The table below lists estimated Vickers hardness and lattice parameter c for 6 crystals of space group P-42m, all calculated with GFN1-xTB in tblite 0.8.0.

| crystal | estimated Vickers hardness (GPa) | c (Å) |
|---|---|---|
| SiGe5C2 | 6.9 | 5.25 |
| Si2Ge5C | 5.7 | 5.50 |
| Al4SbAsP2 | 3.6 | 5.60 |
| In4AsP2N | 3.0 | 5.80 |
| Al2GaBAs4 | 5.3 | 5.40 |
| Ga4SbAsP2 | 4.5 | 5.78 |

On the whole, crystals with a higher estimated Vickers hardness have a smaller lattice parameter c, though not every pair follows this. Compare Si2Ge5C with Al2GaBAs4: estimated Vickers hardness is 5.7 GPa and 5.3 GPa, lattice parameter c is 5.50 Å and 5.40 Å. So Si2Ge5C has the higher estimated Vickers hardness but the larger lattice parameter c. The estimated Vickers hardness runs from 3.0 GPa for In4AsP2N up to 6.9 GPa for SiGe5C2.